Computed mean nearest-neighbour distance, formation energy and density across crystals of space group P3m1

What follows is a table of mean nearest-neighbour distance, formation energy and density for 12 crystals of space group P3m1, computed with PBE+D3(BJ) in GPAW. Mean atomic masses are taken from the formulas rather than calculated.

```
crystal       mean nearest-neighbour distance (Å)  formation energy (eV/atom)  mean atomic mass (u)  density (g/cm³)
Ga2In2Se3S                                 2.5417                       -0.53                 79.76              5.1
GeSnAs2                                    2.5240                        0.08                 85.30              4.8
Nb2W2SeS7                                  2.4453                       -1.01                 71.41              6.5
Hf3Sn2Te4Se6                               2.7639                       -0.79                117.14              7.2
AgHgIBr                                    2.8958                       -0.26                128.82              7.2
ZrW3Se4S4                                  2.4968                       -0.84                 90.57              7.7
Pt3Te3Se2S                                 2.5859                       -0.36                128.67             10.0
W4Te3S5                                    2.5176                       -0.57                106.54              9.0
Mo4TeSe3S4                                 2.4613                       -0.77                 73.05              6.4
NbW3SeS7                                   2.4312                       -0.96                 78.98              7.3
GaInSeS                                    2.5092                       -0.57                 73.89              4.8
VMoTeSeS2                                  2.4507                       -0.73                 69.60              6.1
```

There is a tendency for mean atomic mass and mean nearest-neighbour distance to rise together: where the mean atomic mass is higher, the mean nearest-neighbour distance is usually larger too. ZrW3Se4S4 goes against this: its mean atomic mass is higher than that of Ga2In2Se3S (90.57 u against 79.76 u), yet its mean nearest-neighbour distance is smaller, 2.4968 Å against 2.5417 Å. The largest mean nearest-neighbour distance in the table belongs to AgHgIBr at 2.8958 Å, and the smallest to NbW3SeS7 at 2.4312 Å.